### Band gap on the k-point mesh and net spin moment per atom for a set of crystals that contain fluorine

The band gap on the k-point mesh and net spin moment per atom listed here for 10 crystals that contain fluorine are calculated values. We obtained them with PBE+U in VASP 6.6.1. Zero stands for any gap under 0.1 eV. Unlike the other columns, the mean atomic mass does not come from the calculations but from the formula of each crystal.

| crystal | mean atomic mass (u) | gap on the k-point mesh (eV) | net moment per atom (μB) |
|---|---|---|---|
| Cr3AgF10 (P6_3mc) | 32.42 | 2.69 | 0.64 |
| LiNiAgF4 (P4_122) | 35.64 | 2.11 | 0.29 |
| CdNiAgF6 (P-31c) | 43.66 | 0.00 | 0.33 |
| KNaCoF5 (C2/m) | 27.00 | 2.31 | 0.00 |
| Rb3Fe2F9 (P6_3/mmc) | 38.51 | 3.99 | 0.71 |
| Co2PbF10 (C2) | 39.62 | 1.81 | 0.00 |
| RbCoF3 (P-3m1) | 40.28 | 3.04 | 0.40 |
| LiMnCrF6 (P4_2nm) | 25.32 | 3.04 | 0.89 |
| Rb2KNiF6 (P-1) | 38.27 | 2.63 | 0.30 |
| CrIn2F5 (Cmcm) | 47.08 | 2.35 | 0.00 |

As a rule, the band gap on the k-point mesh is larger where the net spin moment per atom is larger. This is a tendency, not a strict law. CdNiAgF6 and CrIn2F5 are an example where the tendency fails: the net spin moment per atom of CdNiAgF6 is larger (0.33 μB against 0.00 μB), and still its band gap on the k-point mesh, 0.00 eV, is smaller than the 2.35 eV found for CrIn2F5.